Crystals of two elements: formation energy and volume per atom

Calculations with rev-vdW-DF2 in Quantum ESPRESSO gave the formation energy and volume per atom shown here. The table contains 10 crystals of two elements. The mean atomic mass was taken from the formula, not from the calculations.

<table>
<tr><th>crystal</th><th>mean atomic mass (u)</th><th>formation energy (eV/atom)</th><th>volume per atom (Å³)</th></tr>
<tr><td>PbF2 (Pnma)</td><td>82</td><td>-2.480</td><td>16.1</td></tr>
<tr><td>SnF2 (P2_12_12_1)</td><td>52</td><td>-2.383</td><td>17.6</td></tr>
<tr><td>LiCl (CsCl type)</td><td>21</td><td>-1.721</td><td>17.3</td></tr>
<tr><td>SnCl2 (fluorite)</td><td>63</td><td>-1.157</td><td>27.5</td></tr>
<tr><td>WS2 (CdI2 type)</td><td>83</td><td>-0.684</td><td>17.8</td></tr>
<tr><td>SiC (P6_3mc)</td><td>20</td><td>-0.288</td><td>10.5</td></tr>
<tr><td>PdSe2 (Pbca)</td><td>88</td><td>-0.268</td><td>20.2</td></tr>
<tr><td>HgI (wurtzite)</td><td>164</td><td>-0.199</td><td>39.2</td></tr>
<tr><td>AsS (C2/c)</td><td>53</td><td>-0.186</td><td>24.8</td></tr>
<tr><td>LiC12 (P6/mmm)</td><td>12</td><td>-0.062</td><td>8.5</td></tr>
</table>

The volume per atom ranges from 8.5 Å³ for LiC12 to 39.2 Å³ for HgI. The volume per atom mostly rises with the mean atomic mass. Crystals with a higher mean atomic mass usually show a larger volume per atom. PbF2 and SnF2 form an exception. The mean atomic mass of PbF2 is 82 u, against 52 u for SnF2. The volume per atom of PbF2 is 16.1 Å³, which is smaller than the 17.6 Å³ of SnF2.